**Point defects in crystals that contain tin: maximum shift of a host atom and outward shift of the neighbours**

We report here the maximum shift of a host atom and outward shift of the neighbours of 16 point defects in crystals that contain tin, each calculated with CHGNet 0.3.0 in the chgnet package.

```
crystal      crystal structure                                             defect  max. shift of a host atom (Å)  mean outward shift of neighbours (Å)
Si6GeSn3                   R3m         Sn vacancy (site 3 of 3), cell of 29 atoms                            2.4                                 -0.79
Si4GeSnN8                   Pm         Si vacancy (site 3 of 4), cell of 27 atoms                            1.6                                 -0.35
CsTlSnF6                  P3m1          F vacancy (1-fold site), cell of 26 atoms                            0.7                                  0.04
ZnCdSnO4                  Pmma                       Sn vacancy, cell of 27 atoms                            0.7                                  0.29
Si2Ge3SnN8                  Pm  Sn-on-Si antisite (site 1 of 2), cell of 28 atoms                            0.6                                  0.25
Pt2Si3Sn2C3               P3m1         C vacancy (next to 3 Si), cell of 39 atoms                            0.4                                  0.19
Si4SnC5                   P3m1         Si vacancy (site 2 of 4), cell of 29 atoms                            0.3                                  0.27
Si2SnC3                  I-4m2                Sn-on-Si antisite, cell of 30 atoms                            0.3                                  0.23
Si2GeSnO8                 Cmmm                       Si vacancy, cell of 23 atoms                            0.2                                  0.11
Si5Sn                     Fmm2  Si-on-Sn antisite (site 2 of 2), cell of 36 atoms                            0.2                                 -0.20
Si2Sn                       Pm         Si vacancy (site 3 of 8), cell of 23 atoms                            0.2                                 -0.07
Si5SnC6                     Cm          C vacancy (site 1 of 6), cell of 35 atoms                            0.2                                  0.15
SnPb2Se3                 P-3m1                       Sn vacancy, cell of 23 atoms                            0.1                                  0.01
CdCu2SnS4                I-42m                       Cd vacancy, cell of 31 atoms                            0.1                                 -0.04
SnC                     P6_3mc          C vacancy (site 4 of 4), cell of 47 atoms                            0.1                                  0.09
SnO2                    rutile                       Sn vacancy, cell of 23 atoms                            0.1                                  0.04
```

At 0.29 Å, the outward shift of the neighbours of the Sn vacancy in ZnCdSnO4 is the largest in the table. That of the Sn vacancy in Si6GeSn3, -0.79 Å, is the smallest. Within this set, the outward shift of the neighbours shows no evident dependence on the maximum shift of a host atom. Of the crystals in the table, 4 contain germanium. Their mean outward shift of the neighbours is -0.20 Å, whereas that of the others is 0.08 Å.